For 9 crystals of space group Pmm2 that contain sulfur, the table reports lattice parameter a and formation energy as obtained from calculations with SevenNet-l3i5. These calculations were carried out in SevenNet 0.13.0. The mean atomic mass is not a calculated result. It follows directly from the chemical formula.

| crystal | a (Å) | formation energy (eV/atom) | mean atomic mass (u) |
|---|---|---|---|
| BeCdSeS | 3.78 | −0.714 | 58.1 |
| Ge4Te2SeS | 4.01 | −0.135 | 82.1 |
| Ge3PbTe2SeS | 4.14 | −0.212 | 98.9 |
| Ge2Pb2Te2SeS | 4.22 | −0.271 | 115.7 |
| Sn8Te3Se3S2 | 4.33 | −0.351 | 102.1 |
| GePb3Te2SeS | 4.38 | −0.375 | 132.6 |
| Pb8Te3Se3S2 | 4.45 | −0.476 | 146.3 |
| Pb4Te2SeS | 4.46 | −0.470 | 149.4 |
| Cd4Te3S | 4.56 | −0.496 | 108.1 |

At 4.56 Å, the lattice parameter a of Cd4Te3S is the largest in the set. At 3.78 Å, that of BeCdSeS is the smallest. The data show a tendency for the lattice parameter a and the mean atomic mass to move together. A crystal with a larger lattice parameter a mostly has a higher mean atomic mass. The trend does not hold for Cd4Te3S relative to GePb3Te2SeS. The lattice parameter a is larger for Cd4Te3S (4.56 Å) than for GePb3Te2SeS (4.38 Å). The mean atomic mass of Cd4Te3S (108.1 u) is nonetheless lower than that of GePb3Te2SeS (132.6 u).